Maximum atomic spin moment and maximum gap near the Fermi level of point defects in crystals that contain sulfur

Below are maximum atomic spin moment and maximum gap near the Fermi level of 7 point defects in crystals that contain sulfur. The values come from LDA calculations run in Quantum ESPRESSO 7.5.

| crystal | crystal structure | defect | max. spin moment of an atom (μB) | max. gap near the Fermi level (eV) |
|---|---|---|---|---|
| Na2SO4 | Fddd | 25% V | 0.14 | 3.995 |
| ZnS | zinc blende | H interstitial, cell of 33 atoms | 0.11 | 1.728 |
| ZnAlInS4 | I-4 | Ge-doped, cell of 35 atoms | 0.15 | 1.474 |
| ZnIn2S4 | spinel | In vacancy, cell of 27 atoms | 0.09 | 1.087 |
| MoS2 | – | 8.33% Fe, sheet | 1.08 | 0.757 |
| CdS | wurtzite | 5.56% Mn | 3.88 | 0.605 |
| FeH2SO5 | C2/c | F-doped, cell of 36 atoms | 3.20 | 0.431 |

Maximum atomic spin moment is largest for CdS with 5.56% Mn, at 3.88 μB, and smallest for the In vacancy in ZnIn2S4, at 0.09 μB. A larger maximum gap near the Fermi level generally goes with a smaller maximum atomic spin moment, though not in every case. Na2SO4 with 25% V and the In vacancy in ZnIn2S4 break the pattern. Maximum gap near the Fermi level: 3.995 eV for Na2SO4 with 25% V, 1.087 eV for the In vacancy in ZnIn2S4. Maximum atomic spin moment: 0.14 μB for Na2SO4 with 25% V, 0.09 μB for the In vacancy in ZnIn2S4, so the maximum atomic spin moment of Na2SO4 with 25% V is larger. Averaged over the 3 crystals that contain zinc, maximum atomic spin moment is 0.12 μB. Over the remaining crystals it is 2.08 μB.